### Calculated values: bulk modulus, minimum optical phonon frequency and longitudinal speed of sound of crystals that contain iron

The following 8 crystals that contain iron are shown with bulk modulus, minimum optical phonon frequency and longitudinal speed of sound. The calculations used PET-OMat-S and were run in UPET.

```
crystal             bulk modulus (GPa)  min. optical phonon at Γ (cm⁻¹)  longitudinal speed of sound (km/s)
MnFe2CoB4 (Pm)                     251                           196.45                                8.00
FeNi6 (C2/m)                       170                           133.81                                5.74
FeNi4Pd2 (C2/m)                    183                           107.15                                5.37
FeNi2Pd (Pmm2)                     137                           118.41                                5.08
ScTaFeCo (P4mm)                    143                           115.39                                4.99
GaFe4S8 (F-43m)                     58                           125.71                                4.95
FeNiPd2 (P2/m)                     121                            74.03                                4.81
Fe3Sb (Cu3Au type)                  95                           126.94                                4.32
```

Crystals with a higher longitudinal speed of sound mostly have a higher bulk modulus too. One exception is FeNi6 against FeNi4Pd2. FeNi6 has the higher longitudinal speed of sound (5.74 km/s against 5.37 km/s), but its bulk modulus is lower: 170 GPa against 183 GPa.

The longitudinal speed of sound of ScTaFeCo (4.99 km/s) is close to that of GaFe4S8 (4.95 km/s). The bulk modulus, though, is 143 GPa for ScTaFeCo and 58 GPa for GaFe4S8. At 8.00 km/s, the longitudinal speed of sound of MnFe2CoB4 is the highest here. The longitudinal speed of sound of Fe3Sb, 4.32 km/s, is the lowest.